rev-vdW-DF2 calculations in VASP give the lattice parameter a, net spin moment per atom and degree of spin polarisation near the Fermi level shown below for 7 crystals of space group P2/m that contain tellurium.

| crystal | a (Å) | net moment per atom (μB) | degree of spin polarisation (%) |
|---|---|---|---|
| HfVTe2S2 | 6.206 | 0.20 | 59.04 |
| PtReTe4 | 5.654 | 0.10 | 9.59 |
| VPtTe2S2 | 6.031 | 0.25 | 43.07 |
| HfVTe4 | 6.552 | 0.23 | 62.67 |
| TaCrTe4 | 6.423 | 0.42 | 5.94 |
| NbCrTe4 | 6.355 | 0.39 | 7.06 |
| NbFeTe2Se2 | 5.904 | 0.14 | 40.44 |

A larger lattice parameter a mostly goes with a larger net spin moment per atom. This does not hold for HfVTe4 and NbCrTe4. Although HfVTe4 has the larger lattice parameter a (6.552 Å against 6.355 Å), its net spin moment per atom of 0.23 μB is smaller than the 0.39 μB of NbCrTe4. The largest lattice parameter a belongs to HfVTe4 (6.552 Å), the smallest to PtReTe4 (5.654 Å).